**Table of crystals of three elements with their computed mean nearest-neighbour distance and density**

What you see in the table are the mean nearest-neighbour distance and density of 18 crystals of three elements, calculated with PBE using Quantum ESPRESSO 7.5. The column with the mean atomic mass needs no calculation at all. You can read it off the formula.

| crystal | mean atomic mass (u) | mean nearest-neighbour distance (Å) | density (g/cm³) |
|---|---|---|---|
| BaPtSb3 (I4mm) | 139.54 | 2.9071 | 8.1 |
| Y4Bi3Sb (Pm-3m) | 138.04 | 3.1449 | 7.4 |
| Zr2VRe3 (P6_3/mmc) | 132.00 | 2.7661 | 12.7 |
| Ba3BiN (Pm-3m) | 127.00 | 3.0192 | 6.1 |
| SiGe2Sn (P-4m2) | 73.01 | 2.5141 | 4.7 |
| Cs2HfCl6 (Fm-3m) | 73.00 | 2.7658 | 3.5 |
| Fe6PtSi (P4/mmm) | 69.78 | 2.5100 | 9.6 |
| FeCo2Ni (P4/mmm) | 58.10 | 2.4941 | 8.7 |
| Rb2SnCl6 (Fm-3m) | 55.82 | 2.7473 | 2.9 |
| MgHfO3 (cubic perovskite) | 50.16 | 2.2040 | 6.2 |
| Ga3BiO7 (R3m) | 48.19 | 1.9270 | 6.2 |
| Ti4Al7Pt (Pmmm) | 47.95 | 2.7691 | 5.0 |
| AlFe3B (Pm-3m) | 41.07 | 2.0654 | 6.1 |
| InBN2 (P-4m2) | 38.41 | 1.7923 | 6.3 |
| NaCu4O4 (P-3m1) | 37.91 | 1.9730 | 4.9 |
| MgZnO2 (P4/nmm) | 30.42 | 2.0615 | 3.3 |
| Mn2SO4 (P2/c) | 29.42 | 1.6861 | 3.0 |
| TiVO3 (R-3) | 29.36 | 1.9873 | 4.7 |

If you sort by mean atomic mass, the mean nearest-neighbour distance tends to climb along with it. It is a tendency, not a strict rule. Fe6PtSi and Ti4Al7Pt go against the trend. Fe6PtSi has the higher mean atomic mass of the two (69.78 u versus 47.95 u), but its mean nearest-neighbour distance of 2.5100 Å is smaller than the 2.7691 Å we get for Ti4Al7Pt. Ga3BiO7 and MgZnO2 break the pattern too. Ga3BiO7 has the higher mean atomic mass of the two (48.19 u against 30.42 u), but its mean nearest-neighbour distance of 1.9270 Å is smaller than the 2.0615 Å of MgZnO2. Ga3BiO7 (48.19 u) and Ti4Al7Pt (47.95 u) are close in mean atomic mass. In mean nearest-neighbour distance they are clearly apart, at 1.9270 Å and 2.7691 Å. Of all the crystals here, Y4Bi3Sb has the largest mean nearest-neighbour distance, at 3.1449 Å, and Mn2SO4 has the smallest, at 1.6861 Å.